The outward shift of the neighbours and maximum gap near the Fermi level of 8 point defects in crystals that contain tellurium were computed with rev-vdW-DF2. VASP was used for all runs, and the table shows the results.

```json
[
  {"crystal": "Mo2TeSe3", "crystal structure": "P3m1", "defect": "Mo-on-Se antisite (site 1 of 3), cell of 24 atoms", "mean outward shift of neighbours (Å)": -0.075, "max. gap near the Fermi level (eV)": 0.23},
  {"crystal": "W2TeSe3", "crystal structure": "P3m1", "defect": "W-on-Te antisite, cell of 24 atoms", "mean outward shift of neighbours (Å)": -0.185, "max. gap near the Fermi level (eV)": 0.30},
  {"crystal": "Ge2TeS", "crystal structure": "R3m", "defect": "Ge-on-Te antisite, cell of 28 atoms", "mean outward shift of neighbours (Å)": -0.248, "max. gap near the Fermi level (eV)": 0.58},
  {"crystal": "WMoTe2Se2", "crystal structure": "P3m1", "defect": "Mo-on-W antisite, +2.25% biaxial strain in the (0001) plane, cell of 24 atoms", "mean outward shift of neighbours (Å)": -0.001, "max. gap near the Fermi level (eV)": 0.65},
  {"crystal": "WMoTe2SeS", "crystal structure": "Cm", "defect": "Mo-on-W antisite (site 2 of 2), cell of 24 atoms", "mean outward shift of neighbours (Å)": -0.001, "max. gap near the Fermi level (eV)": 0.67},
  {"crystal": "MoTeSe", "crystal structure": "P-6m2", "defect": "Te-on-Se antisite, cell of 24 atoms", "mean outward shift of neighbours (Å)": 0.049, "max. gap near the Fermi level (eV)": 0.67},
  {"crystal": "WMo3Te8", "crystal structure": "P-6m2", "defect": "W-on-Mo antisite (site 2 of 2), cell of 36 atoms", "mean outward shift of neighbours (Å)": 0.004, "max. gap near the Fermi level (eV)": 0.72},
  {"crystal": "W2Te3Se", "crystal structure": "P3m1", "defect": "Te-on-Se antisite, cell of 24 atoms", "mean outward shift of neighbours (Å)": 0.058, "max. gap near the Fermi level (eV)": 0.74}
]
```

The maximum gap near the Fermi level and the outward shift of the neighbours tend to rise together. A larger maximum gap near the Fermi level usually comes with a larger outward shift of the neighbours. The Ge-on-Te antisite in Ge2TeS and the Mo-on-Se antisite in Mo2TeSe3 break the tendency. With 0.58 eV, the Ge-on-Te antisite in Ge2TeS has a larger maximum gap near the Fermi level than the Mo-on-Se antisite in Mo2TeSe3, which has 0.23 eV. Yet the outward shift of the neighbours of the Ge-on-Te antisite in Ge2TeS, -0.248 Å, is smaller than that of the Mo-on-Se antisite in Mo2TeSe3, -0.075 Å. Of the crystals in the table, 5 contain molybdenum. They average -0.005 Å in outward shift of the neighbours. The remaining crystals average -0.125 Å.